# Calculated values of formation energy, volume per atom and density for crystals that contain gallium

The table lists the formation energy, volume per atom and density of 15 crystals that contain gallium, which we calculate with rev-vdW-DF2 in CP2K. We add the mean atomic mass from the formula. It is not a result of the calculations.

| crystal | formation energy (eV/atom) | volume per atom (Å³) | density (g/cm³) | mean atomic mass (u) |
|---|---|---|---|---|
| YAl2Ga2InN6 (P1) | −1.015 | 12.84 | 5.19 | 40.1 |
| LaGa3Rh (I4mm) | −0.698 | 20.12 | 7.44 | 90.2 |
| GaIn3Se2S2 (P3m1) | −0.553 | 27.37 | 4.82 | 79.5 |
| Ga3CuAs2Se2 (P-4m2) | −0.363 | 23.27 | 5.18 | 72.6 |
| Ga2TeSe2 (R3m) | −0.341 | 24.19 | 5.84 | 85.0 |
| Ga2InAs3 (Imm2) | −0.264 | 25.68 | 5.16 | 79.8 |
| NbGaTe2Se2 (P-6m2) | −0.237 | 24.87 | 6.41 | 96.0 |
| GaGe2BiTe5 (R3m) | −0.203 | 30.68 | 6.39 | 118.0 |
| Al3Ga2Sb5 (Imm2) | −0.177 | 30.12 | 4.57 | 82.9 |
| Al3GaInSb5 (Cm) | −0.161 | 31.30 | 4.64 | 87.4 |
| Sc3GaGe (Pm-3m) | −0.156 | 24.97 | 3.69 | 55.4 |
| GaIn3N4 (Pm) | −0.131 | 15.00 | 6.51 | 58.8 |
| GaInSbAs (R3m) | −0.092 | 30.19 | 5.24 | 95.3 |
| GaIn3Sb4 (P-43m) | −0.074 | 34.96 | 5.35 | 112.7 |
| TaGaCd2Bi4 (Pmm2) | 0.450 | 36.55 | 7.45 | 163.9 |

The formation energy is highest for TaGaCd2Bi4, at 0.450 eV/atom, and lowest for YAl2Ga2InN6, at −1.015 eV/atom. As a tendency, the table pairs a larger volume per atom with a higher formation energy. GaIn3Se2S2 and GaIn3N4 go against this tendency: GaIn3Se2S2 has the larger volume per atom (27.37 Å³ against 15.00 Å³), yet its formation energy is lower, −0.553 eV/atom against −0.131 eV/atom.